The table below lists the distance to the site's neighbours, change in volume per atom, maximum gap near the Fermi level and substitution energy of 9 silicon-doped crystals that contain phosphorus, all calculated with PBE in the unnamed code.

| crystal | crystal structure | defect | mean distance to neighbours (Å) | change in volume (%) | max. gap near the Fermi level (eV) | substitution energy (eV) |
|---|---|---|---|---|---|---|
| MgGeP2 | Pna2_1 | Si-doped, cell of 32 atoms | 2.27 | −0.8 | 1.411 | −0.446 |
| NaSnP | Cmc2_1 | Si-doped, +1% biaxial strain in the (10-10) plane, cell of 24 atoms | 2.83 | 1.4 | 0.354 | 1.555 |
| Ga4In3As2P5 | Cm | Si-doped, cell of 28 atoms | 2.46 | −0.3 | 0.446 | 1.460 |
| GaInP2 | Pmn2_1 | Si-doped, −2.25% biaxial strain in the (001) plane, cell of 32 atoms | 2.30 | 0.0 | 0.807 | 1.417 |
| CsPH2O4 | P2_1/m | Si-doped, cell of 32 atoms | 1.64 | 5.0 | 4.834 | 0.738 |
| Al4GaP5 | Imm2 | Si-doped, cell of 30 atoms | 2.30 | −1.2 | 1.528 | 1.803 |
| BP | I-4m2 | Si-doped, +1.5% biaxial strain in the (001) plane, cell of 32 atoms | 2.20 | 1.3 | 1.045 | 2.099 |
| GaInAsP | I2_12_12_1 | Si-doped, cell of 32 atoms | 2.51 | −0.2 | 0.262 | 1.456 |
| AlB2P3 | Cmc2_1 | Si-doped, cell of 72 atoms | 2.31 | −0.4 | 0.924 | 1.368 |

There is a general tendency for the maximum gap near the Fermi level to be smaller in crystals whose distance to the site's neighbours is larger, with some exceptions. Si-doped Al4GaP5 and Si-doped BP break the pattern: Si-doped Al4GaP5 has the larger distance to the site's neighbours of the two (2.30 Å versus 2.20 Å), and still its maximum gap near the Fermi level (1.528 eV) is larger than that of Si-doped BP (1.045 eV). Looking at the distance to the site's neighbours, the values span from 1.64 Å for Si-doped CsPH2O4 to 2.83 Å for Si-doped NaSnP.

The defects are neutral, and their energies refer to atoms exchanged with the pure elements.